The table listed the band gap and volume per atom of 10 crystals of space group P2_1/c, calculated with PBEsol in VASP 6.6.1.

| crystal | band gap (eV) | volume per atom (Å³) |
|---|---|---|
| VOF | 0.00 | 10.0 |
| Pb2P2O7 | 3.77 | 15.5 |
| TiTe2O6 | 2.82 | 16.1 |
| CoAuTe4 | 0.00 | 23.0 |
| ZrHfSe4 | 0.00 | 24.4 |
| MgNiTe4 | 0.00 | 24.7 |
| NaAuCl4 | 1.40 | 25.2 |
| KAuCl4 | 1.38 | 27.9 |
| RbAuCl4 | 1.43 | 29.9 |
| K2SnBr6 | 1.71 | 32.5 |

In the series NaAuCl4 1.40 eV, KAuCl4 1.38 eV, RbAuCl4 1.43 eV, replacing one element by the next down the same group did not shift the band gap in a single direction. No clear relation between the volume per atom and the band gap appeared in this table.